# Computed formation energy and Poisson's ratio across crystals of space group C2

This table summarizes formation energy and Poisson's ratio of 12 crystals of space group C2, as computed at the PET-MAD-S 1.6 level with UPET.

| crystal | formation energy (eV/atom) | Poisson's ratio |
|---|---|---|
| Sc2In2P3F3 | −1.900 | 0.34 |
| Ga4As3F3 | −1.132 | 0.27 |
| TaNb2CN2 | −1.096 | 0.20 |
| ZnAlInTe2S2 | −0.771 | 0.27 |
| Si3Ge3N8 | −0.671 | 0.27 |
| In2Ag2SeS3 | −0.575 | 0.40 |
| Al5Sb2AsN2 | −0.525 | 0.28 |
| ZrTaSi2Ge2 | −0.410 | 0.21 |
| Al3Ga2InSb4P2 | −0.316 | 0.26 |
| Ga3In2As3N2 | −0.276 | 0.27 |
| Cd4GeSn3As8 | −0.178 | 0.31 |
| Si3Ge3P8 | 0.112 | 0.26 |

Among all entries, In2Ag2SeS3 has the highest Poisson's ratio at 0.40, while TaNb2CN2 has the lowest at 0.20. Across these crystals, formation energy does not follow Poisson's ratio in any evident way. The 5 crystals that contain indium have a mean Poisson's ratio of 0.31, the others 0.26.